### Crystals that contain nitrogen: calculated volume per atom, electron–phonon coupling constant and density

Table 1 gives calculated values of volume per atom, electron–phonon coupling constant and density for 13 crystals that contain nitrogen. The calculations used r2SCAN and were run in the unnamed code. The column of mean atomic masses is derived from the formulas, not from the calculations.

| crystal | volume per atom (Å³) | mean atomic mass (u) | electron–phonon coupling λ | density (g/cm³) |
|---|---|---|---|---|
| Ti2AlN (P6_3/mmc) | 13.066 | 34.18 | 0.282 | 4.34 |
| Ti2GaN (R3m) | 12.909 | 44.87 | 0.304 | 5.77 |
| Zr4CN2 (I4/mmm) | 14.205 | 57.85 | 0.709 | 6.76 |
| ZrN (rock salt) | 12.058 | 52.62 | 0.851 | 7.25 |
| ZrNb2VN4 (P3m1) | 10.457 | 48.00 | 0.263 | 7.62 |
| TiNb3N4 (Pmm2) | 10.373 | 47.83 | 0.503 | 7.66 |
| Nb5MoN6 (P-6m2) | 10.553 | 53.71 | 0.463 | 8.45 |
| HfTi2N3 (P-3m1) | 10.239 | 52.71 | 0.790 | 8.55 |
| ZrNb2WN4 (P3m1) | 10.817 | 64.61 | 1.587 | 9.92 |
| Ta2V2CN (P3m1) | 12.181 | 81.63 | 0.400 | 11.13 |
| Nb2W2CN (P4mm) | 12.731 | 96.58 | 0.556 | 12.60 |
| WN (Cm) | 10.888 | 98.92 | 0.145 | 15.09 |
| TaWN2 (Imm2) | 10.461 | 98.20 | 0.731 | 15.59 |

- Knowing the electron–phonon coupling constant of a crystal in this table says little about its volume per atom.
- Crystals that contain zirconium number 4 in this table. Their mean electron–phonon coupling constant is 0.853, compared with 0.464 for the others.
- The electron–phonon coupling constant ranges from 0.145 for WN to 1.587 for ZrNb2WN4.